We calculated the minimum direct gap and maximum zone-centre phonon frequency without LO shift of 6 crystals of space group Ima2 with PBE, using the unnamed code. The results are listed below. No calculation is needed for the mean atomic mass, since the formula determines it.

```
crystal   minimum direct gap (eV)  max. phonon at Γ, no LO shift (cm⁻¹)  mean atomic mass (u)
Ca2Sc2O5                      3.7                                 707.9                    28
Ca2In2O5                      1.0                                 625.8                    43
BaLi2Si4                      1.0                                 486.0                    38
K2BaSi4                       1.3                                 482.2                    47
BaNa2Si4                      1.2                                 480.2                    42
Cs2BaSi4                      1.3                                 475.9                    74
```

The maximum zone-centre phonon frequency without LO shift is highest for Ca2Sc2O5, at 707.9 cm⁻¹, and lowest for Cs2BaSi4, at 475.9 cm⁻¹. The mean atomic mass and the maximum zone-centre phonon frequency without LO shift tend to move in opposite directions: a higher mean atomic mass usually comes with a lower maximum zone-centre phonon frequency without LO shift. The tendency does not hold for Ca2In2O5 and BaLi2Si4. Although Ca2In2O5 has a higher mean atomic mass (43 u against 38 u), its maximum zone-centre phonon frequency without LO shift of 625.8 cm⁻¹ is higher than the 486.0 cm⁻¹ of BaLi2Si4.